**Table of point defects in crystals that contain oxygen with maximum gap near the Fermi level, distance to the site's neighbours, change in volume per atom and substitution energy**

What follows is a table of 9 point defects in crystals that contain oxygen. The maximum gap near the Fermi level, distance to the site's neighbours, change in volume per atom and substitution energy in it were calculated at the r2SCAN level with VASP.

```json
[
  {"crystal": "CsO", "crystal structure": "Immm", "defect": "Cl-doped, cell of 32 atoms", "max. gap near the Fermi level (eV)": 2.290, "mean distance to neighbours (Å)": 3.14, "change in volume (%)": 6.4, "substitution energy (eV)": -0.394},
  {"crystal": "InGaZnO4", "crystal structure": "R3m", "defect": "Sr-doped, cell of 28 atoms", "max. gap near the Fermi level (eV)": 1.911, "mean distance to neighbours (Å)": 2.43, "change in volume (%)": 2.9, "substitution energy (eV)": 0.050},
  {"crystal": "YAuO2", "crystal structure": "P6_3/mmc", "defect": "La-doped, cell of 32 atoms", "max. gap near the Fermi level (eV)": 2.986, "mean distance to neighbours (Å)": 2.40, "change in volume (%)": 2.1, "substitution energy (eV)": 0.533},
  {"crystal": "ZnAl2O4", "crystal structure": "spinel", "defect": "In-doped, cell of 28 atoms", "max. gap near the Fermi level (eV)": 3.998, "mean distance to neighbours (Å)": 2.12, "change in volume (%)": 4.2, "substitution energy (eV)": 4.818},
  {"crystal": "ScAl2GaO6", "crystal structure": "R3", "defect": "Ge-doped, cell of 40 atoms", "max. gap near the Fermi level (eV)": 3.185, "mean distance to neighbours (Å)": 2.08, "change in volume (%)": 2.1, "substitution energy (eV)": 6.205},
  {"crystal": "ScAlO3", "crystal structure": "R3c", "defect": "Ga-doped, cell of 40 atoms", "max. gap near the Fermi level (eV)": 5.249, "mean distance to neighbours (Å)": 1.99, "change in volume (%)": 1.3, "substitution energy (eV)": 3.295},
  {"crystal": "GaInO3", "crystal structure": "R3c", "defect": "Ge-doped, cell of 40 atoms", "max. gap near the Fermi level (eV)": 2.154, "mean distance to neighbours (Å)": 1.95, "change in volume (%)": 0.8, "substitution energy (eV)": 2.075},
  {"crystal": "SrTiO3", "crystal structure": "I4/mcm", "defect": "Ni-doped, cell of 40 atoms", "max. gap near the Fermi level (eV)": 0.697, "mean distance to neighbours (Å)": 1.90, "change in volume (%)": -1.5, "substitution energy (eV)": 8.347},
  {"crystal": "Zr2HfTiO8", "crystal structure": "I-4", "defect": "V-doped, cell of 48 atoms", "max. gap near the Fermi level (eV)": 1.988, "mean distance to neighbours (Å)": 1.83, "change in volume (%)": 0.0, "substitution energy (eV)": 2.303}
]
```

Looking down the columns, crystals with a larger change in volume per atom usually also show a larger distance to the site's neighbours. For In-doped ZnAl2O4 and Sr-doped InGaZnO4, the change in volume per atom is 4.2 % and 2.9 %, and the distance to the site's neighbours is 2.12 Å and 2.43 Å. Here the crystal with the larger change in volume per atom has the smaller distance to the site's neighbours, against the tendency. Of all the entries, Ni-doped SrTiO3 has the smallest change in volume per atom (-1.5 %), while Cl-doped CsO has the largest (6.4 %). All defects here are neutral. Their energies refer to atoms exchanged with the pure elements.